# Films that contain nickel and their density of states near the Fermi level and surface energy

The table lists 13 films that contain nickel. For each, it gives the density of states near the Fermi level and surface energy. All values were calculated with PBE in VASP 6.6.1.

```
crystal          crystal structure    film  DOS within 0.2 eV of the Fermi level (states/eV per atom)  surface energy (J/m²)
NiHI(11-20)               P6_3/mmc  11.1 Å                                                       0.65                   0.26
NiAs2(110)                fluorite   8.3 Å                                                       0.50                   0.55
MgNiBi(110)           half-Heusler  11.1 Å                                                       0.49                   0.79
Ni2HgSi(110)                P4/mmm   4.0 Å                                                       0.62                   1.02
NiPd2RuGe2(001)              P-4m2  19.5 Å                                                       0.91                   1.14
CoNi2Si6(11-20)              P-3m1   7.6 Å                                                       0.29                   1.34
Ti2Ni(111)            antifluorite  13.5 Å                                                       1.79                   1.40
HfNiSi2(100)                Pmn2_1   3.9 Å                                                       0.43                   1.45
MnNi(110)                   P4/mmm  12.5 Å                                                       0.58                   1.69
Co2NiSi6(10-10)              P-3m1  13.2 Å                                                       0.38                   1.81
ZrNi(001)                     Cmcm   6.0 Å                                                       1.11                   1.89
FeNi(110)                     P4mm   7.1 Å                                                       1.05                   2.31
FeNiB2(010)                   Amm2   5.8 Å                                                       0.63                   2.85
```

There is no clear trend between the surface energy and the density of states near the Fermi level. High and low values are mixed. Consider the crystals that contain silicon. There are 4 of them. On average their density of states near the Fermi level is 0.43 states/eV per atom, against 0.86 states/eV per atom for the others.